For 6 crystals that contain fluorine, the table gives the densities of states near the Fermi level as calculated with LDA (VWN). The calculations were run in FLEUR. The crystal structures used here were relaxed beforehand with r2SCAN. The mean atomic mass is taken from the formula of each crystal and does not come from the calculations.

| crystal | structure | DOS within 0.2 eV of the Fermi level (states/eV per atom) | mean atomic mass (u) |
|---|---|---|---|
| SbO2F | P4/mmm | 0.1 | 43 |
| ZrPdF6 | R-3 | 1.0 | 39 |
| VO2F | P4/mmm | 0.3 | 25 |
| Cd2NF | P-3m1 | 0.2 | 64 |
| Rb2InCuF6 | Fm-3m | 0.4 | 46 |
| Sr2Ti2Sb2OF2 | I4/mmm | 0.4 | 63 |

Looking at the density of states near the Fermi level column, ZrPdF6 comes out on top with 1.0 states/eV per atom and SbO2F at the bottom with 0.1 states/eV per atom. For these crystals, the density of states near the Fermi level does not follow the mean atomic mass in any clear way. Taken together, the 3 crystals in the table that contain oxygen have a mean density of states near the Fermi level of 0.3 states/eV per atom. For the other crystals, the mean is 0.5 states/eV per atom.